## Table of computed minimum direct gap and effective electron mass for crystals of two elements

The following table presents the minimum direct gap and effective electron mass of 11 crystals of two elements, as calculated with PBEsol using Elk 10.4.9. Of the quantities listed, the mean atomic mass alone is taken from the formula and not from the calculations.

```
crystal               minimum direct gap (eV)  mean atomic mass (u)  electron mass (mₑ)
TlF (CsCl type)                          1.57                111.69                0.20
PbS (P6_3/mmc)                           1.28                119.63                0.26
TlI (CsCl type)                          1.76                165.64                0.28
Rb2Se (antifluorite)                     2.17                 83.30                0.31
Na2Se (antifluorite)                     1.99                 41.65                0.23
CaF2 (fluorite)                          7.48                 26.02                0.55
Na2Te (antifluorite)                     2.01                 57.86                0.21
KF (rock salt)                           6.17                 29.05                0.54
SrF2 (fluorite)                          7.00                 41.87                0.51
BaTe (rock salt)                         1.83                132.47                0.36
Na2O (antifluorite)                      1.96                 20.66                0.32
```

As a rule, though with some deviations, the crystals whose effective electron mass is larger are also those whose minimum direct gap is larger. One deviation concerns TlI and Na2Te. The effective electron mass is larger for TlI, at 0.28 mₑ against 0.21 mₑ, but the minimum direct gap of TlI, 1.76 eV, is smaller than that of Na2Te, 2.01 eV. The effective electron mass ranges from 0.20 mₑ for TlF to 0.55 mₑ for CaF2. Taken as a group, the 4 crystals that contain fluorine reach a mean effective electron mass of 0.45 mₑ. The mean for the rest of the table is 0.28 mₑ.